Here are calculated values for 9 crystals of space group P-6m2 that contain copper, covering mean nearest-neighbour distance, formation energy and maximum atomic spin moment, obtained with PBE using GPAW. The mean atomic mass column comes straight from the chemical formula rather than from the calculations.

```
crystal,mean nearest-neighbour distance (Å),formation energy (eV/atom),mean atomic mass (u),max. spin moment of an atom (μB)
InTlCo2Cu2,2.5482,0.328,94.03,1.28
CoCuAg2,2.7549,0.285,84.55,1.81
Co2CuRu,2.5372,0.165,70.62,1.30
Co3Cu5Ru2,2.5497,0.103,69.67,1.43
GaInCo2Cu2,2.4575,0.094,71.58,1.11
AlInCo2Cu2,2.4397,0.027,64.46,1.06
NiCu5,2.5421,0.014,62.74,0.17
CoCuPt2,2.6535,-0.073,128.16,1.96
Al3Co2Cu3,2.3852,-0.148,48.68,0.23
```

There is a general tendency for the maximum atomic spin moment to be larger where the mean nearest-neighbour distance is larger, with some exceptions. The trend breaks for NiCu5 relative to GaInCo2Cu2, where a larger mean nearest-neighbour distance (2.5421 Å rather than 2.4575 Å) comes with a maximum atomic spin moment that is smaller, namely 0.17 μB rather than 1.11 μB.

CoCuAg2 has the largest mean nearest-neighbour distance in the table at 2.7549 Å, while Al3Co2Cu3 has the smallest at 2.3852 Å. InTlCo2Cu2 and NiCu5 have nearly the same mean nearest-neighbour distance (2.5482 Å and 2.5421 Å), yet their maximum atomic spin moment differs clearly, at 1.28 μB and 0.17 μB.